Calculated maximum atomic spin moment and density of states near the Fermi level of crystals of three elements

Calculations with PBE+D2 in Quantum ESPRESSO 7.5 gave the maximum atomic spin moment and density of states near the Fermi level of the 13 crystals of three elements shown below. Relaxation of the structures was done separately, with PBEsol, before the present calculations. The mean atomic mass follows directly from each formula and is not a calculated quantity.

| crystal | mean atomic mass (u) | max. spin moment of an atom (μB) | DOS within 0.2 eV of the Fermi level (states/eV per atom) |
|---|---|---|---|
| Ni2CuRu (R3m) | 70.50 | 0.385 | 1.276 |
| Sr2RhO4 (I4/mmm) | 48.88 | 0.402 | 0.507 |
| CaCo2P2 (I4/mmm) | 43.98 | 0.543 | 0.566 |
| AlFe3C (Pm-3m) | 41.31 | 1.022 | 0.907 |
| GaFe3C (Pm-3m) | 49.85 | 1.061 | 0.832 |
| ZnFe3C (Pm-3m) | 48.99 | 1.344 | 0.692 |
| MgMnGe (P4/nmm) | 50.62 | 2.022 | 0.535 |
| MgMnSb2 (P4/nmm) | 80.69 | 3.185 | 0.522 |
| MnCuPd2 (Heusler) | 82.83 | 3.822 | 0.256 |
| LiMnPd2 (Heusler) | 68.68 | 3.823 | 0.284 |
| MnPd2Sb (Heusler) | 97.38 | 3.958 | 0.421 |
| CaMn2S3 (P-3m1) | 41.02 | 4.216 | 0.304 |
| CaMn2Te3 (P-3m1) | 88.79 | 4.278 | 0.348 |

CaMn2Te3 shows the largest maximum atomic spin moment of the set, 4.278 μB, and Ni2CuRu the smallest, 0.385 μB. The density of states near the Fermi level and the maximum atomic spin moment broadly move in opposite directions across the table. ZnFe3C and Sr2RhO4 depart from this. ZnFe3C has the higher density of states near the Fermi level (0.692 states/eV per atom against 0.507 states/eV per atom), yet its maximum atomic spin moment is larger (1.344 μB against 0.402 μB). Another case concerns CaMn2Te3 and MnCuPd2. The density of states near the Fermi level is higher for CaMn2Te3 (0.348 states/eV per atom versus 0.256 states/eV per atom), and yet the maximum atomic spin moment of CaMn2Te3 (4.278 μB) is larger than that of MnCuPd2 (3.822 μB).